The table holds 13 crystals that contain lithium. It lists their net spin moments per atom. VASP was used to compute these with r2SCAN. Before these calculations, the structures had been relaxed with PBE. The column for mean atomic mass needs no calculation. It follows directly from the formula.

```
crystal	structure	net moment per atom (μB)	mean atomic mass (u)
LiEuO2	R-3m	1.500	47.7
LiFeO2	P6_3mc	1.250	23.7
LiMn2S4	spinel	0.997	35.0
LiCrSeS	R3m	0.750	42.5
Li6MnCl8	Fm-3m	0.333	25.3
Li2NbOsO6	R3	0.300	39.3
LiIrF6	R-3	0.250	39.1
Li6CoCl8	Fm-3m	0.200	25.6
LiAg3Ir2O6	C2/m	0.166	67.6
LiTi4TlO8	F-43m	0.128	37.9
SrLiTiH6	F-43m	0.111	16.5
LiTiPbH6	F-43m	0.088	29.8
LiHfFeO4	I-4m2	0.000	43.6
```

No clear link between the net spin moment per atom and the mean atomic mass appears in this table. The net spin moment per atom ranges from 0.000 μB to 1.500 μB. The low end is LiHfFeO4. The high end is LiEuO2.